I ran r2SCAN calculations in the unnamed plane-wave code for 9 rhodium-doped crystals. The table gives the resulting distance to the site's neighbours, change in volume per atom, maximum atomic spin moment and gap between filled and empty levels for each of them.

```
crystal	crystal structure	defect	mean distance to neighbours (Å)	change in volume (%)	max. spin moment of an atom (μB)	gap between filled and empty levels (eV)
BiFeO3	R3c	Rh-doped, cell of 40 atoms	2.1324	-2.1	3.89	1.518
LiNbO3	R3c	Rh-doped, cell of 40 atoms	1.9669	-1.2	0.92	0.000
WO3	P4/nmm	Rh-doped, cell of 32 atoms	1.8724	-0.4	0.97	0.086
ZnTe	zinc blende	Rh-doped, cell of 32 atoms	2.6421	-0.1	1.56	0.527
TiO2	P4_2/mnm	Rh-doped, cell of 48 atoms	1.9850	0.1	0.54	0.197
ZrO2	P4_2/nmc	Rh-doped, cell of 48 atoms	1.9834	0.2	0.61	0.889
ZnS	P6_3mc	Rh-doped, cell of 32 atoms	2.3786	0.4	1.74	0.623
GeO2	P4_2/mnm	Rh-doped, cell of 48 atoms	1.9561	0.8	0.56	0.433
GaN	wurtzite	Rh-doped, cell of 36 atoms	2.0628	1.1	1.12	0.000
```

The largest maximum atomic spin moment in the table belongs to Rh-doped BiFeO3 (3.89 μB), the smallest to Rh-doped TiO2 (0.54 μB). Crystals with a larger maximum atomic spin moment mostly have a larger distance to the site's neighbours as well. Compare Rh-doped WO3 with Rh-doped TiO2: with maximum atomic spin moment values of 0.97 μB and 0.54 μB, the maximum atomic spin moment of Rh-doped WO3 is larger. Its distance to the site's neighbours, however, is smaller, at 1.8724 Å against 1.9850 Å.